We calculated the distance to the site's neighbours and change in volume per atom for 10 point defects in crystals that contain tellurium and collected the results in the table below. The method was PET-OMat-S, and the program was UPET 0.3.1.

```
crystal        crystal structure                      defect  mean distance to neighbours (Å)  change in volume (%)
GaCuTe2                      R3m                     7.14% P                            2.382                 -3.03
Hf2TeS3                     Ima2  Cr-doped, cell of 24 atoms                            2.464                 -2.84
Cd3Hg2Te5                  I-4m2                      10% As                            2.632                 -2.25
Cd8Te3Se4S                  P3m1                    12.5% Au                            2.675                 -1.85
NaSc2AgTe2Se2             P4/mmm  Zn-doped, cell of 32 atoms                            2.816                 -0.40
Zn4Te3Se                     R3m   I-doped, cell of 32 atoms                            2.902                  1.35
Cd3Hg3Te4Se2                  Cm  Cl-doped, cell of 24 atoms                            3.089                  2.29
MgCdTe2                    P-4m2  Bi-doped, cell of 32 atoms                            3.066                  2.31
Rb2TeSe4                    C2/m                    16.7% Nb                            2.564                  2.41
Ag4TeSe5                    I4/m  Bi-doped, cell of 30 atoms                            3.024                  6.68
```

The largest distance to the site's neighbours in the table belonged to Cl-doped Cd3Hg3Te4Se2, with 3.089 Å, and the smallest to GaCuTe2 with 7.14% P, with 2.382 Å. As a rule, a larger change in volume per atom went along with a larger distance to the site's neighbours in this table. The rule was a tendency, and it had exceptions. The trend did not hold for every pair. Rb2TeSe4 with 16.7% Nb had the larger change in volume per atom (2.41 % against -0.40 %), yet its distance to the site's neighbours (2.564 Å) was smaller than that of Zn-doped NaSc2AgTe2Se2 (2.816 Å).